For this part of the report, 14 crystals that contain hafnium were calculated with PBEsol in the unnamed plane-wave code, and their mean nearest-neighbour distance, bulk modulus, Debye temperature and electron mean free path at 300 K are given in the table.

```
crystal    structure  mean nearest-neighbour distance (Å)  bulk modulus (GPa)  elastic Debye temperature (K)  electron mean free path at 300 K (nm)
HfTiN2           R3m                                 2.01                 206                         463.39                                    5.9
ZrHfTi2N4       P4mm                                 2.10                 272                         683.74                                    3.2
Zr2HfTiN4      I-4m2                                 2.20                 276                         650.89                                    3.9
HfTa3C4         Pmmm                                 2.22                 320                         587.70                                    5.2
Zr2HfTaN4      P-6m2                                 2.23                 290                         583.28                                    5.9
HfTaNb2C4     P4/mmm                                 2.24                 309                         658.71                                    5.0
HfNb2C3        P-3m1                                 2.24                 296                         681.34                                    5.5
Hf4CN3        I4/mmm                                 2.25                 275                         532.92                                    8.1
HfNbC2        P4/mmm                                 2.26                 284                         650.42                                    6.0
Hf3TaC4        Pm-3m                                 2.28                 274                         573.18                                   10.5
HfAl2W3C2       P3m1                                 2.29                 202                         440.54                                    6.9
HfNbB2          R-3m                                 2.32                 212                         513.71                                   12.9
HfPdRuSi2      I-4m2                                 2.46                 201                         406.74                                    6.3
Hf2AlSi2        Immm                                 2.55                 147                         406.26                                    7.5
```

- Crystals with a longer electron mean free path at 300 K tended to have a larger mean nearest-neighbour distance as well.
- An exception to this was HfTiN2: its electron mean free path at 300 K (5.9 nm) was longer than that of HfTaNb2C4 (5.0 nm), but its mean nearest-neighbour distance (2.01 Å) was smaller than that of HfTaNb2C4 (2.24 Å).
- A second departure from the tendency appeared for Hf4CN3 against HfPdRuSi2. The longer electron mean free path at 300 K belonged to Hf4CN3 (8.1 nm, compared with 6.3 nm for HfPdRuSi2), but the mean nearest-neighbour distance we calculated for Hf4CN3 (2.25 Å) is smaller than that for HfPdRuSi2 (2.46 Å).
- The 3 crystals that contain zirconium had a mean electron mean free path at 300 K of 4.3 nm, while the mean for the remaining crystals was 7.3 nm.
- HfNbB2 had the longest electron mean free path at 300 K of all the crystals, 12.9 nm, whereas the electron mean free path at 300 K of ZrHfTi2N4 was the shortest, 3.2 nm.